Results for crystals that contain carbon: mean nearest-neighbour distance and elastic constant C12

The table lists the mean nearest-neighbour distance and elastic constant C12 of 16 crystals that contain carbon, as calculated with PET-OMat-S in UPET.

| crystal | mean nearest-neighbour distance (Å) | C12 (GPa) |
|---|---|---|
| TaWMo2CN3 (P3m1) | 2.17 | 212.3 |
| Ni7CuC2 (P4/mmm) | 2.01 | 204.5 |
| Nb5C2N3 (R-3m) | 2.21 | 181.2 |
| HfMo2CN2 (P3m1) | 2.18 | 178.4 |
| HfVWC3 (P3m1) | 2.17 | 169.6 |
| ZrNb4C2N3 (P-6m2) | 2.25 | 163.6 |
| Zr2Nb2CrC5 (R-3m) | 2.24 | 139.0 |
| Ni3HgC (Pm-3m) | 2.10 | 136.0 |
| ZrHf6C4N3 (R3m) | 2.28 | 127.6 |
| TiAlCN (P4/mmm) | 2.11 | 123.2 |
| VMoSi2C4 (P3m1) | 1.92 | 119.8 |
| TiNbPC (R3m) | 2.29 | 106.4 |
| MgAl2GeC (P3m1) | 2.29 | 88.8 |
| SnC (zinc blende) | 2.20 | 78.9 |
| SrV2C2 (P4mm) | 2.11 | 37.7 |
| Ti3C2F (P-4m2) | 2.20 | 37.6 |

There is no clear tendency linking the mean nearest-neighbour distance to the elastic constant C12 here. Calculations of this kind do not show whether all of these crystals can be made, and some of them exist only on paper.